The following values of lattice parameter b, lattice parameter a and Poisson's ratio were calculated for 10 crystals of space group P1 that contain sulfur with PET-OMat-S+D3(BJ), using UPET 0.3.1.

| crystal | b (Å) | a (Å) | Poisson's ratio |
|---|---|---|---|
| ZnCdAsPS6 | 6.1267 | 6.1258 | 0.269 |
| GaIn3S6 | 6.7590 | 6.6864 | 0.252 |
| In4Cu4TeSe3S4 | 6.9639 | 6.9702 | 0.345 |
| In2Cu2TeSeS2 | 7.0298 | 7.0293 | 0.348 |
| In4Cu4Te3SeS4 | 7.0907 | 7.0684 | 0.344 |
| Bi3Sb3Te3Se4S2 | 7.2211 | 7.2072 | 0.282 |
| MgZn2HgSe2S2 | 8.0665 | 6.9921 | 0.346 |
| Mg3Zn3Hg2Se4S4 | 8.1151 | 7.0242 | 0.350 |
| In4Sb4Te10SeS | 8.5082 | 8.4700 | 0.360 |
| ZnCd8Hg3Se10S2 | 8.5613 | 8.2062 | 0.370 |

The highest Poisson's ratio in the table belongs to ZnCd8Hg3Se10S2, at 0.370. The lowest Poisson's ratio belongs to GaIn3S6, at 0.252. In most cases, a larger lattice parameter b goes with a higher Poisson's ratio. The tendency does not hold for Bi3Sb3Te3Se4S2 and In4Cu4TeSe3S4. Although Bi3Sb3Te3Se4S2 has the larger lattice parameter b, 7.2211 Å compared with 6.9639 Å, its Poisson's ratio of 0.282 is lower than the 0.345 of In4Cu4TeSe3S4.